### Crystals with the hcp structure: mean nearest-neighbour distance, shear modulus, transverse speed of sound and lattice parameter c

For 12 crystals with the hcp structure, the mean nearest-neighbour distance, shear modulus, transverse speed of sound and lattice parameter c listed here were obtained from calculations with MACE-MPA-0, carried out in MACE.

```
crystal  mean nearest-neighbour distance (Å)  shear modulus (GPa)  transverse speed of sound (km/s)   c (Å)
Be                                      2.20               132.88                              8.30  3.5384
Ni                                      2.49                83.71                              3.06  4.0602
Cu                                      2.57                46.21                              2.30  4.2108
Zn                                      2.65                22.25                              1.76  4.9845
Ru                                      2.67               215.37                              4.22  4.3008
Os                                      2.69               295.75                              3.65  4.3269
Tc                                      2.71                87.19                              2.81  4.3588
Au                                      2.94                23.01                              1.13  4.8440
Ag                                      2.94                27.50                              1.66  4.8152
Hf                                      3.13                50.49                              1.95  5.0579
Sc                                      3.19                28.41                              3.04  5.1084
Sn                                      3.37                 4.66                              0.81  5.5870
```

At the upper end of the range in transverse speed of sound stands Be, with 8.30 km/s. At the lower end stands Sn, with 0.81 km/s. In general, a higher transverse speed of sound is accompanied by a higher shear modulus, though the relation is not strict. Compare Be and Os: the transverse speed of sound is higher for Be (8.30 km/s against 3.65 km/s), whereas the shear modulus of Be is lower (132.88 GPa against 295.75 GPa). This does not follow the tendency.